Each row of the table corresponds to one of 16 films that contain tellurium and gives its electron affinity and band gap. The values were calculated with r2SCAN using VASP. The crystal structures used here had already been relaxed with PBEsol before these calculations were run.

| crystal | crystal structure | film | electron affinity (eV) | band gap (eV) |
|---|---|---|---|---|
| Pb2TeS(110) | P4/mmm | 6.3 Å | 3.333 | 1.13 |
| TeSe5(100) | C2 | 15.8 Å | 5.178 | 0.54 |
| PbTe(001) | rock salt | 9.7 Å | 3.558 | 1.01 |
| PtSnTe4(110) | – | 11 Å, Pt at the surface | 4.804 | 0.16 |
| NaGaTe2(101) | I4/mcm | 10.4 Å | 3.969 | 1.19 |
| IrSbTe(100) | Pca2_1 | 12.8 Å | 4.615 | 0.32 |
| Sb4Te5Se(010) | Cm | 8.5 Å | 4.051 | 0.94 |
| SnPbTeSe(11-20) | R3m | 4.4 Å | 3.477 | 1.29 |
| GaCuTe2(110) | I-42d | 6.4 Å | 4.694 | 0.40 |
| CaTe(001) | rock salt | 9.4 Å | 2.697 | 2.13 |
| MgHgTeSe(11-20) | R3m | 6.7 Å | 3.863 | 1.72 |
| BiSbTe2S(010) | Pm | 14.7 Å | 4.297 | 0.69 |
| Cd2HgTe2Se(11-20) | P3m1 | 6.7 Å | 3.849 | 1.58 |
| Cd5Te4Se(010) | R3m | 6.8 Å | 3.619 | 1.90 |
| Nb2Te3(010) | C2/m | 3.6 Å | 4.505 | 0.28 |
| MgCd3Te2S2(11-20) | R3m | 4.3 Å | 3.330 | 2.67 |

The electron affinities and band gaps in the table broadly move in opposite directions, so that a crystal with a larger electron affinity usually has a smaller band gap. An example that runs the other way is MgHgTeSe(11-20), whose electron affinity of 3.863 eV is larger than the 3.333 eV of Pb2TeS(110), while its band gap, 1.72 eV, is larger than the 1.13 eV found for Pb2TeS(110). Another case of this kind involves TeSe5(100) and Nb2Te3(010). With 5.178 eV, the electron affinity of TeSe5(100) is larger than the 4.505 eV found for Nb2Te3(010), and yet the band gap of TeSe5(100) (0.54 eV) is larger than that of Nb2Te3(010) (0.28 eV). A close match in electron affinity does not imply a close match in band gap, as the comparison of Pb2TeS(110) and MgCd3Te2S2(11-20) shows: their electron affinities are 3.333 eV and 3.330 eV, their band gaps 1.13 eV and 2.67 eV.